### Computed density and c-axis lattice thermal conductivity at 300 K of crystals that contain boron

The table below lists density and c-axis lattice thermal conductivity at 300 K for 11 crystals that contain boron, all calculated with PET-OMat-S+D3(BJ) in UPET.

```
crystal         density (g/cm³)  c-axis lattice thermal conductivity at 300 K (W/(m K))
LiGeBSe4 (I-4)            4.394                                                       5
AlBAs2 (P-4m2)            4.320                                                      71
GaInBP3 (P3m1)            4.251                                                       8
Al2BAs3 (P3m1)            4.053                                                      27
LiGeBO4 (I-4)             3.635                                                      21
AlBN2 (P-4m2)             3.392                                                      88
AlBN2 (R3m)               3.338                                                      44
BP (wurtzite)             3.031                                                     374
AlBPN (P3m1)              3.028                                                     121
AlBP2 (P-4m2)             2.656                                                      88
B6P (R-3m)                2.653                                                     188
```

The highest c-axis lattice thermal conductivity at 300 K in the table belongs to BP, at 374 W/(m K), and the lowest to LiGeBSe4, at 5 W/(m K). Sorting by density mostly sorts by c-axis lattice thermal conductivity at 300 K in reverse: crystals with a higher density generally show a lower c-axis lattice thermal conductivity at 300 K.

Compare AlBAs2 with LiGeBO4: AlBAs2 has the higher density, 4.320 g/cm³ against 3.635 g/cm³, and still its c-axis lattice thermal conductivity at 300 K is higher, 71 W/(m K) against 21 W/(m K). Another exception is BP compared with AlBP2. BP has the higher density (3.031 g/cm³ against 2.656 g/cm³), yet its c-axis lattice thermal conductivity at 300 K of 374 W/(m K) is higher than the 88 W/(m K) of AlBP2. The 5 crystals that contain phosphorus have a mean c-axis lattice thermal conductivity at 300 K of 156 W/(m K), against 43 W/(m K) for the rest. The density hardly differs between BP (3.031 g/cm³) and AlBPN (3.028 g/cm³), while the c-axis lattice thermal conductivity at 300 K clearly does (374 W/(m K) and 121 W/(m K)).